The table lists the density of states near the Fermi level and maximum atomic spin moment of 7 point defects in crystals that contain silicon, calculated with r2SCAN in VASP 6.6.1. All structures were first relaxed with PBE and then used for these calculations.

```
crystal  crystal structure                                            defect  DOS within 0.4 eV of the Fermi level (states/eV per atom)  max. spin moment of an atom (μB)
NiRuSi4             P4/mmm                        Mn-doped, cell of 24 atoms                                                        0.3                               1.9
CrSi2               I4/mmm               Cr-on-Si antisite, cell of 27 atoms                                                        0.2                               2.6
FeCoSi               P-3m1  25% Ga, −1.2% biaxial strain in the (0001) plane                                                        0.4                               3.0
Si3C                 P-4m2                        Co-doped, cell of 32 atoms                                                        0.2                               1.2
Co2SiO4             spinel                      Si vacancy, cell of 27 atoms                                                        0.5                               3.0
FeSi2               P4/mmm                  B interstitial, cell of 25 atoms                                                        0.3                               1.0
CaMnSi              P4/nmm                        Ge-doped, cell of 24 atoms                                                        0.7                               3.1
```

Ordered by maximum atomic spin moment, the crystals fall roughly into the same order of density of states near the Fermi level. Compared with the B interstitial in FeSi2, the Cr-on-Si antisite in CrSi2 has a larger maximum atomic spin moment (2.6 μB against 1.0 μB) but a lower density of states near the Fermi level (0.2 states/eV per atom against 0.3 states/eV per atom), contrary to the trend.